Listed below are the lattice parameter a and density of 18 crystals of space group Pmmm that contain iridium, as calculated using PBEsol and the GPAW code.

| crystal | a (Å) | density (g/cm³) |
|---|---|---|
| Al4CoNi2Ir | 2.899 | 8.14 |
| Al4Co2NiIr | 2.891 | 8.22 |
| NbVIr2O8 | 3.067 | 8.52 |
| TiIrSi2 | 3.507 | 9.09 |
| Al3CuPtIr | 2.819 | 9.13 |
| AlCuIr | 2.695 | 9.90 |
| TiAlCoIr | 2.975 | 10.24 |
| AlCoNiIr | 3.589 | 11.62 |
| TiCoNiIr | 3.637 | 12.13 |
| InCuAgIr | 3.821 | 12.93 |
| NbCoNiIr | 3.669 | 13.06 |
| FeCoPdIr | 3.617 | 13.48 |
| CoNiIrMo | 3.635 | 13.59 |
| Ta2AlIr | 2.846 | 15.20 |
| TaCoNiIr | 3.675 | 15.85 |
| Fe2Ni2Pt3Ir | 3.790 | 15.93 |
| TaCoIrRu | 3.768 | 16.27 |
| CoNiIrW | 3.637 | 16.42 |

In general, a higher density is accompanied by a larger lattice parameter a. An exception is Ta2AlIr: its density (15.20 g/cm³) is higher than that of AlCoNiIr (11.62 g/cm³), yet its lattice parameter a (2.846 Å) is smaller than that of AlCoNiIr (3.589 Å). For the 7 crystals that contain aluminium, the mean lattice parameter a amounts to 2.959 Å. The remaining crystals average 3.620 Å. Among the crystals considered, InCuAgIr has the largest lattice parameter a (3.821 Å) and AlCuIr the smallest (2.695 Å).